**Survey of point defects in crystals that contain sulfur: maximum shift of a host atom, maximum gap near the Fermi level and defect formation energy**

Below are 11 point defects in crystals that contain sulfur with their maximum shift of a host atom, maximum gap near the Fermi level and defect formation energy. Every value comes from a PBE+D3(BJ) calculation in VASP.

| crystal | crystal structure | defect | max. shift of a host atom (Å) | max. gap near the Fermi level (eV) | defect formation energy (eV) |
|---|---|---|---|---|---|
| SbSBr | Pnma | Br vacancy, cell of 23 atoms | 0.2 | 1.0 | 2.491 |
| In2SeS | P-3m1 | S-on-Se antisite, −1.5% biaxial strain in the (0001) plane, cell of 32 atoms | 0.0 | 0.8 | -0.269 |
| W2Se3S | P-6m2 | Se-on-S antisite, cell of 36 atoms | 0.0 | 0.6 | 0.520 |
| Mo4Te3S5 | Cm | Te-on-S antisite (site 5 of 5), cell of 24 atoms | 0.2 | 0.6 | 1.145 |
| Mo4Te2Se5S | Pm | Se-on-Te antisite (site 2 of 2), cell of 24 atoms | 0.0 | 0.6 | -0.762 |
| ZrHf2Se3S3 | P3m1 | Zr-on-Hf antisite (site 1 of 2), cell of 36 atoms | 0.0 | 0.4 | 0.044 |
| Ga4Te3S | P3m1 | Te-on-S antisite, −2% biaxial strain in the (0001) plane, cell of 32 atoms | 0.1 | 0.4 | 0.569 |
| GaInSeS | P-3m1 | Ga vacancy, cell of 31 atoms | 1.2 | 0.3 | 2.440 |
| ZrSnSe2S2 | P3m1 | Se-on-S antisite (next to 3 Zr), cell of 24 atoms | 0.0 | 0.3 | 0.487 |
| W2Mo2Se7S | P3m1 | S interstitial, cell of 37 atoms | 1.5 | 0.3 | 1.531 |
| Mo4Se3S5 | P3m1 | S vacancy (site 5 of 5), cell of 35 atoms | 0.1 | 0.2 | 3.386 |

- The defect formation energy ranges from -0.762 eV for the Se-on-Te antisite in Mo4Te2Se5S to 3.386 eV for the S vacancy in Mo4Se3S5.
- In general, the maximum shift of a host atom is larger where the defect formation energy is higher, though not in every case.
- The S vacancy in Mo4Se3S5 and the S interstitial in W2Mo2Se7S go against the tendency. With 3.386 eV against 1.531 eV, the defect formation energy of the S vacancy in Mo4Se3S5 is higher, while its maximum shift of a host atom, 0.1 Å, is smaller than that of the S interstitial in W2Mo2Se7S, 1.5 Å.